### Computed values for crystals of four elements: formation energy and mean nearest-neighbour distance

The table lists the formation energy and mean nearest-neighbour distance of 11 crystals of four elements, calculated with PBE in Quantum ESPRESSO.

```
crystal,formation energy (eV/atom),mean nearest-neighbour distance (Å)
Sn4Te2SeS (C2/m),-0.342,3.03
Ta2WCN2 (Amm2),-0.741,2.07
YSc3Al2N6 (P3m1),-1.543,2.20
GaIn3Cd2O8 (R-3m),-1.477,2.12
NaLiNb2O6 (R32),-2.512,2.04
KLiHfN2 (P-4m2),-0.910,2.25
NiPtSiGe (Pm),-0.476,2.38
InHgAsS3 (Cc),-0.145,2.43
Ga2InBN4 (P3m1),-0.110,1.84
PbSbBrO2 (I4mm),-1.182,2.47
MgZnSi2N4 (Pc),-0.987,1.83
```

Of the crystals in the table, Ga2InBN4 has the highest formation energy (-0.110 eV/atom) and NaLiNb2O6 has the lowest formation energy (-2.512 eV/atom). In this table, the mean nearest-neighbour distance and the formation energy show no clear relation to each other. If we take only the 3 crystals that contain oxygen, the mean formation energy is -1.724 eV/atom. The crystals outside this group give a mean of -0.657 eV/atom. The mean nearest-neighbour distance of InHgAsS3 (2.43 Å) is close to that of PbSbBrO2 (2.47 Å). Their formation energy, however, differs clearly, at -0.145 eV/atom against -1.182 eV/atom.